Calculated maximum atomic spin moment and maximum gap near the Fermi level of point defects in crystals that contain chlorine

Below are calculated values of the maximum atomic spin moment and maximum gap near the Fermi level for 6 point defects in crystals that contain chlorine. The method is PW91, and the program is GPAW 26.7.0. The crystal structures had been relaxed with PBE before these calculations.

```
crystal	crystal structure	defect	max. spin moment of an atom (μB)	max. gap near the Fermi level (eV)
CsClO4	F-43m	Cs vacancy, cell of 23 atoms	0.05	5.50
K3BrCl2	P-6m2	K vacancy (next to 3 Br and 3 Cl), cell of 23 atoms	0.16	4.70
Rb3BrCl2	P-6m2	Se-doped, cell of 24 atoms	0.35	3.06
BaClF	P4/nmm	H interstitial, cell of 25 atoms	0.23	2.00
Zr2BrN2Cl	–	V-doped, sheet, cell of 24 atoms	0.80	1.22
FeH4Cl2O2	C2/m	25% N	3.69	0.24
```

As a tendency, the maximum atomic spin moment is smaller in crystals whose maximum gap near the Fermi level is larger. This does not hold for every pair. The tendency fails for Se-doped Rb3BrCl2 and the H interstitial in BaClF. Of the two, Se-doped Rb3BrCl2 has the larger maximum gap near the Fermi level, with 3.06 eV against 2.00 eV. But the maximum atomic spin moment of Se-doped Rb3BrCl2 is larger: 0.35 μB against 0.23 μB.